## Mean nearest-neighbour distance, formation energy and density for crystals of space group Imm2 that contain platinum

Calculated values of mean nearest-neighbour distance, formation energy and density follow for 17 crystals of space group Imm2 that contain platinum. Method: PET-OMat-S. Program: UPET 0.3.1. Mean atomic mass is taken from the formula rather than calculated.

| crystal | mean atomic mass (u) | mean nearest-neighbour distance (Å) | formation energy (eV/atom) | density (g/cm³) |
|---|---|---|---|---|
| CoNiPtSi6 | 53 | 2.3471 | −0.4273 | 6.33 |
| NiPdPtSi6 | 59 | 2.4019 | −0.3168 | 6.35 |
| PtGe2Te2Se | 112 | 2.5969 | −0.0630 | 7.15 |
| HfPtSe2S2 | 99 | 2.4849 | −0.8426 | 7.18 |
| AlCuPt | 95 | 2.6203 | −0.6042 | 11.45 |
| TiNiPt | 101 | 2.6223 | −0.6888 | 11.94 |
| Lu3PdPt2Bi3 | 183 | 2.8662 | −0.9372 | 12.34 |
| Lu3NiPt2Bi3 | 178 | 2.8079 | −0.8530 | 12.42 |
| Lu3CoPt2Bi3 | 178 | 2.7862 | −0.7773 | 12.50 |
| LaSmPt2Rh2 | 148 | 2.8818 | −0.8987 | 12.72 |
| NbNiPt | 116 | 2.7087 | −0.4863 | 13.02 |
| CoCuPt | 106 | 2.5962 | −0.0379 | 13.56 |
| CoNiPt | 104 | 2.5663 | −0.0810 | 13.77 |
| CoNi2Pt2 | 113 | 2.4798 | −0.0391 | 14.52 |
| Ni2PdPt2 | 123 | 2.5609 | −0.0198 | 14.77 |
| Pt7Si4 | 134 | 2.4472 | −0.5581 | 14.85 |
| NiPtW | 146 | 2.6556 | −0.2381 | 17.28 |

The mean nearest-neighbour distance and the mean atomic mass broadly rise together in this table. Not every pair follows the tendency. AlCuPt has a larger mean nearest-neighbour distance than Pt7Si4 (2.6203 Å and 2.4472 Å), but its mean atomic mass is lower (95 u and 134 u). Of the crystals listed, LaSmPt2Rh2 has the largest mean nearest-neighbour distance (2.8818 Å). The smallest belongs to CoNiPtSi6 (2.3471 Å).